**Computed density of states near the Fermi level and mean nearest-neighbour distance for films with (010) faces that contain arsenic**

The table that follows reports the density of states near the Fermi level and mean nearest-neighbour distance of 8 films with (010) faces that contain arsenic, each calculated with PBEsol in the unnamed code.

| crystal | crystal structure | film | DOS within 0.2 eV of the Fermi level (states/eV per atom) | mean nearest-neighbour distance (Å) |
|---|---|---|---|---|
| La2Al2GaAs(010) | Imm2 | 6.5 Å | 0.621 | 2.7005 |
| Nb10Sb6As9P5(010) | – | 8 Å, Sb at the surface | 0.553 | 2.5525 |
| MoAs2(010) | C2/m | 8.2 Å | 0.586 | 2.5300 |
| Nb2AsP(010) | Imm2 | 15.3 Å | 0.432 | 2.5195 |
| GaNiPdAs(010) | Pmn2_1 | 16.9 Å | 0.459 | 2.3952 |
| VCrAs2(010) | Pmc2_1 | 6.2 Å | 0.918 | 2.3473 |
| NiAs(010) | Cmc2_1 | 16.2 Å | 0.507 | 2.3337 |
| Mn2CrFeAs4(010) | – | 12 Å, Fe at the surface | 0.710 | 2.3294 |

Across these crystals, knowing the density of states near the Fermi level says little about the mean nearest-neighbour distance. The largest mean nearest-neighbour distance in the table belongs to La2Al2GaAs(010) (2.7005 Å), and the smallest belongs to Mn2CrFeAs4(010) (2.3294 Å).